The following values of band gaps for 8 crystals of space group I-42m are calculated, not measured. The calculations used r2SCAN+D3(BJ) as implemented in VASP 6.6.1. These calculations start from structures that had already been relaxed with PBE. The mean atomic mass is not a calculated result but follows directly from the formula.

```
crystal     mean atomic mass (u)  band gap (eV)
LaLuAl2O6                  46.38           4.36
Ga4As3P                    66.83           0.95
LiZn2InSe4                 71.05           1.85
Zn2InCuSe4                 78.13           0.58
Ga4SbAs3                   78.18           0.33
Zn2InAgSe4                 83.67           0.83
Zn2InAuSe4                 94.80           0.27
ZnGa2Te4                  102.18           0.82
```

There is a broad tendency for the band gap to fall as the mean atomic mass rises, with some exceptions. Zn2InAgSe4 does not follow this pattern: its mean atomic mass is higher than that of Zn2InCuSe4 (83.67 u against 78.13 u), yet its band gap is larger (0.83 eV against 0.58 eV). ZnGa2Te4 and Ga4SbAs3 also run against the trend: ZnGa2Te4 has the higher mean atomic mass (102.18 u against 78.18 u), yet its band gap of 0.82 eV is larger than that of Ga4SbAs3 (0.33 eV). In terms of band gap, LaLuAl2O6 comes top with 4.36 eV and Zn2InAuSe4 bottom with 0.27 eV. Moving one element down its group gives the series Zn2InCuSe4 0.58 eV, Zn2InAgSe4 0.83 eV, Zn2InAuSe4 0.27 eV. The band gap goes up at some steps and down at others.